For 19 point defects in crystals that contain zinc, defect formation energy, maximum gap near the Fermi level and maximum shift of a host atom were computed. The method was r2SCAN, and the program was the unnamed code. The table shows the results.

```
crystal	crystal structure	defect	defect formation energy (eV)	max. gap near the Fermi level (eV)	max. shift of a host atom (Å)
Zn3Hg3Te2Se3S	P31m	Hg interstitial, cell of 37 atoms	1.80	0.285	0.71
Zn2Hg3Te4Se	R3m	Se-on-Hg antisite (site 2 of 3), cell of 30 atoms	1.49	0.452	0.89
Zn5CdTeSe5	Cm	Te-on-Zn antisite (site 2 of 5), cell of 36 atoms	3.57	0.722	0.57
Mg3Zn2S5	I4/mmm	S vacancy (next to 4 Mg and 2 Zn), cell of 49 atoms	3.61	0.869	0.13
Li2ZnSeO	P4/mmm	Zn-on-Li antisite, cell of 40 atoms	2.43	0.886	0.12
MgZnCdO3	P3m1	Mg-on-Zn antisite (site 2 of 2), cell of 36 atoms	-2.47	0.888	0.02
ZnAl2Se4	I-4	Al vacancy (site 1 of 2), cell of 34 atoms	4.41	0.893	0.83
Zn2CdHg3Se3S3	P31m	S vacancy (next to 1 Cd and 3 Hg), cell of 35 atoms	1.76	1.057	0.80
InGaZnO4	R3m	O vacancy (next to 1 Ga and 3 Zn), cell of 27 atoms	4.71	1.066	0.21
ZnCd5Se3S3	P3m1	S vacancy (site 1 of 3), cell of 47 atoms	3.03	1.399	0.81
Zn5CdTe6	Cm	Te vacancy (site 5 of 6), cell of 23 atoms	3.00	1.427	1.11
Zn2CdTe2S	Cm	Te vacancy (next to 1 Cd and 3 Zn), cell of 35 atoms	3.08	1.499	1.43
Zn2SeS	P3m1	S vacancy (site 1 of 3), cell of 47 atoms	4.21	1.501	0.72
MgZn2O3	P6_3mc	Mg vacancy, cell of 47 atoms	8.76	1.662	0.23
Mg2ZnCdO4	Pmm2	O vacancy (site 1 of 4), cell of 31 atoms	5.08	1.998	0.31
MgZnSn2O6	R3	O vacancy (site 1 of 2), cell of 39 atoms	4.28	2.082	0.25
ZnCO3	R-3c	C interstitial, cell of 41 atoms	4.91	2.381	0.74
MgZnO2	R-3m	Zn vacancy, cell of 31 atoms	5.42	3.152	0.14
Mg5ZnO6	Cm	Mg vacancy (site 5 of 5), cell of 35 atoms	8.76	3.308	0.20
```

The maximum gap near the Fermi level is largest for the Mg vacancy in Mg5ZnO6 (3.308 eV) and smallest for the Hg interstitial in Zn3Hg3Te2Se3S (0.285 eV). A larger maximum gap near the Fermi level mostly goes with a higher defect formation energy.

The S vacancy in Zn2CdHg3Se3S3 does not follow this. Its maximum gap near the Fermi level is larger than that of the Te-on-Zn antisite in Zn5CdTeSe5, 1.057 eV against 0.722 eV. Yet its defect formation energy is lower: 1.76 eV against 3.57 eV. For the 3 crystals that contain mercury, the maximum gap near the Fermi level averages 0.598 eV. For the remaining crystals it averages 1.608 eV. Compare the Mg-on-Zn antisite in MgZnCdO3 and the Al vacancy in ZnAl2Se4. The maximum gap near the Fermi level is 0.888 eV and 0.893 eV, nearly equal. The defect formation energy is -2.47 eV and 4.41 eV, clearly different. Defect energies are given for neutral defects. Atoms are exchanged with the pure elements.